Calculated values of the density, minimum optical phonon frequency, formation energy and maximum zone-centre phonon frequency without LO shift are given below for 7 crystals of four elements. They were obtained with SevenNet-l3i5, using SevenNet.

```
crystal              density (g/cm³)  min. optical phonon at Γ (cm⁻¹)  formation energy (eV/atom)  max. phonon at Γ, no LO shift (cm⁻¹)
AlIn2SbN4 (I-4)                  6.0                            114.4                       -0.10                                   616
ZnCdGe2O6 (R3)                   6.2                             83.0                       -1.48                                   648
RuWCN (Pmm2)                    12.6                           -319.5                        0.27                                   656
Ti3NbCN3 (P4mm)                  5.9                            137.0                       -1.38                                   681
Hf2InAuO6 (P4/mmm)               9.4                           -190.8                       -2.06                                   714
KLaTi2O6 (Amm2)                  5.0                             60.0                       -3.06                                   716
Li2Nb2PbO7 (I4/mmm)              5.8                           -160.8                       -2.24                                   766
```

The values of the density extend from 5.0 g/cm³, obtained for KLaTi2O6, up to 12.6 g/cm³, obtained for RuWCN. Crystals with a higher formation energy tend to have a higher density as well. An exception is provided by AlIn2SbN4 and Hf2InAuO6. The formation energy is higher for AlIn2SbN4, at -0.10 eV/atom compared with -2.06 eV/atom, yet the density of AlIn2SbN4 is lower, at 6.0 g/cm³ compared with 9.4 g/cm³. Where a phonon frequency appears as negative in the table, an imaginary frequency is meant, and the structure is thereby shown not to be stable in this form.